# Electron affinity, ionisation energy and band gap across films that contain nitrogen

We calculated the electron affinity, ionisation energy and band gap for 10 films that contain nitrogen, using r2SCAN in GPAW, and collected the results in the table that follows. The geometries used here come from an earlier relaxation with PBE.

```
crystal          crystal structure   film  electron affinity (eV)  ionisation energy (eV)  band gap (eV)
BN(11-20)                 wurtzite  7.7 Å                     2.4                    6.89           4.54
AlGa5N6(10-10)                P31m  9.6 Å                     3.8                    6.17           2.38
Ga3AlN4(010)                    Cm  6.4 Å                     3.7                    6.15           2.43
AlGa2N3(010)                  Imm2  9.5 Å                     3.7                    6.12           2.43
AlN(11-20)                wurtzite  9.4 Å                     2.5                    6.07           3.53
GaInAsN(11-20)                P3m1  7.6 Å                     4.6                    5.32           0.77
AlGaB2N4(11-20)               P3m1  7.2 Å                     2.8                    5.25           2.43
B2PN(11-20)                    R3m  8.7 Å                     4.4                    5.01           0.56
ScAl2GaN4(110)                P4mm  4.3 Å                     2.9                    4.32           1.41
ScN(001)                 rock salt  6.8 Å                     3.1                    3.67           0.57
```

On the whole, the larger the band gap, the smaller the electron affinity, as a rule rather than without fail. The tendency does not hold for every pair. AlGa5N6(10-10) has the larger band gap (2.38 eV against 0.57 eV for ScN(001)), yet its electron affinity of 3.8 eV is larger than that of ScN(001), at 3.1 eV. Another exception shows up when you put Ga3AlN4(010) next to ScAl2GaN4(110). The band gap of Ga3AlN4(010) is larger, 2.43 eV to 1.41 eV, while its electron affinity is larger, 3.7 eV to 2.9 eV. Of all the crystals here, the band gap is largest for BN(11-20) (4.54 eV) and smallest for B2PN(11-20) (0.56 eV).